## Crystals that contain tin: calculated formation energy and density

Using Quantum ESPRESSO at the rev-vdW-DF2 level, the formation energy and density were computed for 8 crystals that contain tin, and the table below reports them.

```
crystal      structure  formation energy (eV/atom)  density (g/cm³)
SnCl2         fluorite                       −1.16            3.816
TaSnS4            P2/m                       −0.80            5.386
SnPbI6              R3                       −0.74            5.465
TiSn3Se5S3        P3m1                       −0.59            5.119
SnS             Pmn2_1                       −0.57            5.027
ZnSnS2              Pm                       −0.57            4.123
CdSnS2             R3m                       −0.42            4.404
Ge3SnAsS2Cl         Pm                       −0.31            4.498
```

Looking at the formation energy column, Ge3SnAsS2Cl stands at the top with −0.31 eV/atom, whereas SnCl2, at −1.16 eV/atom, has the lowest formation energy of the table. The density gives little indication of the formation energy here, since the two do not follow each other in any clear way.